Below are 19 films with (100) faces that contain oxygen. For each, the minimum direct gap, electron affinity and ionisation energy were calculated with r2SCAN, using VASP.

| crystal | crystal structure | film | minimum direct gap (eV) | electron affinity (eV) | ionisation energy (eV) |
|---|---|---|---|---|---|
| MgBi2O6(100) | P4_2/mnm | 9.7 Å | 0.95 | 7.2 | 8.2 |
| SnSiO4(100) | Pmn2_1 | 7.4 Å | 1.07 | 5.6 | 6.7 |
| KAg2AsO4(100) | I-42m | 8.8 Å | 1.08 | 4.4 | 5.5 |
| PbO2(100) | rutile | 5.0 Å | 1.21 | 6.9 | 8.1 |
| RbO(100) | Immm | 4.2 Å | 1.43 | 0.5 | 2.0 |
| WO3(100) | P4/ncc | 13.1 Å | 1.44 | 7.6 | 9.0 |
| V2O5(100) | Pmmn | 8.8 Å | 1.87 | 5.7 | 7.5 |
| ZrSO(100) | P4/nmm | 10.7 Å | 1.88 | 4.3 | 6.2 |
| InHO2(100) | Pmn2_1 | 5.0 Å | 1.92 | 4.4 | 6.3 |
| HfSnO4(100) | Cmmm | 16.9 Å | 2.06 | 5.7 | 7.6 |
| Sr2TiSnO6(100) | I4/m | 11.2 Å | 3.18 | 3.4 | 6.5 |
| ThSeO(100) | P4/nmm | 4.0 Å | 3.42 | 3.1 | 6.3 |
| Sr2TaGaO6(100) | I4/m | 8.3 Å | 3.54 | 2.5 | 6.0 |
| HfO2(100) | P4_2/nmc | 8.9 Å | 3.84 | 1.6 | 5.3 |
| Mg5ZnO6(100) | C2/m | 6.3 Å | 3.84 | 1.6 | 5.2 |
| ZrO2(100) | P4_2/nmc | 10.8 Å | 4.04 | 2.1 | 6.1 |
| Sc2O3(100) | C2/m | 5.6 Å | 4.36 | 2.3 | 6.6 |
| Li2MgZrO4(100) | I-4m2 | 4.2 Å | 4.39 | 1.1 | 5.5 |
| SiO2(100) | rutile | 4.2 Å | 5.56 | 3.8 | 9.3 |

The minimum direct gap spans a range from 0.95 eV for MgBi2O6(100) to 5.56 eV for SiO2(100). On the whole, the minimum direct gap is smaller where the electron affinity is larger. This is a tendency, not a law. Not every pair follows this. SiO2(100) has an electron affinity of 3.8 eV, and RbO(100) one of 0.5 eV. The minimum direct gap of SiO2(100) is larger, however, at 5.56 eV compared with 1.43 eV.